Values of distance to the site's neighbours, substitution energy and change in volume per atom in point defects in crystals that contain oxygen

This table covers 15 point defects in crystals that contain oxygen. Their distance to the site's neighbours, substitution energy and change in volume per atom were obtained from calculations with SevenNet-l3i5 in SevenNet.

| crystal | crystal structure | defect | mean distance to neighbours (Å) | substitution energy (eV) | change in volume (%) |
|---|---|---|---|---|---|
| MgTa2O6 | Pmn2_1 | N-doped, cell of 36 atoms | 1.914 | 4.9 | 0.769 |
| Ba2SrSn3O9 | P-3m1 | N-doped, cell of 30 atoms | 2.119 | 4.9 | 0.897 |
| MgZnO2 | P-6m2 | N-doped, cell of 32 atoms | 2.056 | 4.9 | 0.199 |
| HfO2 | Pbca | N-doped, cell of 48 atoms | 2.164 | 4.8 | 0.287 |
| InAgO2 | R-3m | P-doped, cell of 28 atoms | 2.428 | 3.3 | 3.695 |
| Al2O3 | R-3c | Si-doped, cell of 40 atoms | 1.859 | 3.3 | 0.073 |
| La6In2CO | P4/mmm | Cl-doped, cell of 40 atoms | 2.864 | 2.5 | 2.473 |
| K2TaBiO6 | Fm-3m | H-doped, cell of 30 atoms | 2.120 | 2.0 | 1.549 |
| Sr2TiSnO6 | I4/m | Sb-doped, cell of 40 atoms | 2.019 | 1.4 | 0.263 |
| ZrO2 | P2_1/c | F-doped, cell of 24 atoms | 2.244 | 0.4 | 0.667 |
| Y2CO | R-3m | F-doped, cell of 28 atoms | 2.604 | 0.0 | 0.766 |
| InCu7O4 | P2/m | F-doped, cell of 24 atoms | 2.620 | -0.2 | 1.922 |
| ScZnInO4 | R3m | Ga-doped, cell of 28 atoms | 1.924 | -0.3 | 0.333 |
| GeSn3O8 | Pmmm | F-doped, cell of 24 atoms | 2.199 | -0.3 | 3.710 |
| LuGaIn2O6 | R3 | F-doped, cell of 40 atoms | 2.335 | -0.4 | 1.108 |

Among the crystals listed, F-doped GeSn3O8 has the largest change in volume per atom, at 3.710 %, and Si-doped Al2O3 the smallest change in volume per atom, at 0.073 %. In most pairs of crystals, the one whose distance to the site's neighbours is larger also has the larger change in volume per atom. One departure from the trend concerns N-doped HfO2 and N-doped MgTa2O6. The distance to the site's neighbours is 2.164 Å for N-doped HfO2 and 1.914 Å for N-doped MgTa2O6, while the change in volume per atom is 0.287 % and 0.769 % respectively, so the change in volume per atom of N-doped HfO2 is smaller. The distance to the site's neighbours hardly distinguishes N-doped HfO2 from F-doped GeSn3O8, at 2.164 Å and 2.199 Å, whereas the change in volume per atom differs clearly: 0.287 % against 3.710 %.

Each defect is neutral, and its energy is calculated for atoms exchanged with the pure elements.